All values in the following table come from PET-OMat-S calculations in UPET 0.3.1 and give the minimum optical phonon frequency, elastic constant C33 and elastic constant C44 of 10 crystals of space group P4/mmm.

<table>
<tr><th>crystal</th><th>min. optical phonon at Γ (cm⁻¹)</th><th>C33 (GPa)</th><th>C44 (GPa)</th></tr>
<tr><td>YScN2</td><td>-116</td><td>340.50</td><td>135.51</td></tr>
<tr><td>BaZrAl6</td><td>-106</td><td>99.91</td><td>43.19</td></tr>
<tr><td>KLaSn2S6</td><td>-81</td><td>102.81</td><td>17.08</td></tr>
<tr><td>PtW2Ge5</td><td>-75</td><td>153.45</td><td>6.93</td></tr>
<tr><td>Cs2SnPbCl6</td><td>-71</td><td>48.75</td><td>5.37</td></tr>
<tr><td>Hg2Pd</td><td>46</td><td>115.28</td><td>21.36</td></tr>
<tr><td>Mg4P2Se</td><td>53</td><td>136.41</td><td>31.82</td></tr>
<tr><td>Ti5Al4Cu</td><td>80</td><td>143.18</td><td>99.20</td></tr>
<tr><td>Fe2PdPt</td><td>86</td><td>265.37</td><td>103.46</td></tr>
<tr><td>Mn6GaGe</td><td>129</td><td>171.00</td><td>121.32</td></tr>
</table>

Looking at the elastic constant C33, the values span from 48.75 GPa for Cs2SnPbCl6 to 340.50 GPa for YScN2. As a rule of thumb for this table, a higher elastic constant C33 goes along with a higher elastic constant C44, though not in every case. The tendency does not hold for PtW2Ge5 and BaZrAl6. Although the elastic constant C33 of PtW2Ge5 is higher (153.45 GPa against 99.91 GPa), its elastic constant C44 is lower than that of BaZrAl6 (6.93 GPa against 43.19 GPa). Imaginary phonon frequencies appear in the table as negative numbers, and wherever one of them turns up, the structure is not stable in this form.